# Calculated elastic constant C13 and maximum zone-centre phonon frequency without LO shift of crystals that contain mercury

The elastic constant C13 and maximum zone-centre phonon frequency without LO shift of 18 crystals that contain mercury were calculated with PBEsol in VASP 6.6.1 and are tabulated below.

```
crystal      structure  C13 (GPa)  max. phonon at Γ, no LO shift (cm⁻¹)
Rb2HgO2         I4/mmm         21                                 613.6
BaHgS2            R-3m         25                                 370.1
Mg2Cd2HgTe5        R3m         27                                 269.4
BaSrHgAs2         P3m1         31                                 148.8
Zn3HgTe2Se2       P3m1         33                                 219.8
MgHgSe2           P3m1         35                                 269.9
MgHg3Se2S2         R3m         39                                 299.4
Zn3HgSe4          P3m1         39                                 232.1
Hg2TeSe          P-4m2         41                                 149.2
MgHg2AsP          P3m1         42                                 179.2
BaHgO2            R-3m         45                                 637.9
ZnCd2HgSe4       P-4m2         49                                 204.1
HgP2          P4_32_12         50                                 461.1
ZnHg2S3          I-4m2         58                                 288.6
HgPbO2            R-3m         64                                 620.6
InHgO           P4/mmm         65                                 228.3
Hg2Ir           P4/mmm        103                                 187.8
Mg2HgO3         I4/mmm        113                                 536.8
```

The table shows no clear relation between elastic constant C13 and maximum zone-centre phonon frequency without LO shift. The mean maximum zone-centre phonon frequency without LO shift is 527.4 cm⁻¹ for the 5 crystals that contain oxygen and 252.3 cm⁻¹ for the remainder. The elastic constant C13 of HgPbO2 (64 GPa) is close to that of InHgO (65 GPa), while the maximum zone-centre phonon frequency without LO shift is 620.6 cm⁻¹ and 228.3 cm⁻¹ respectively.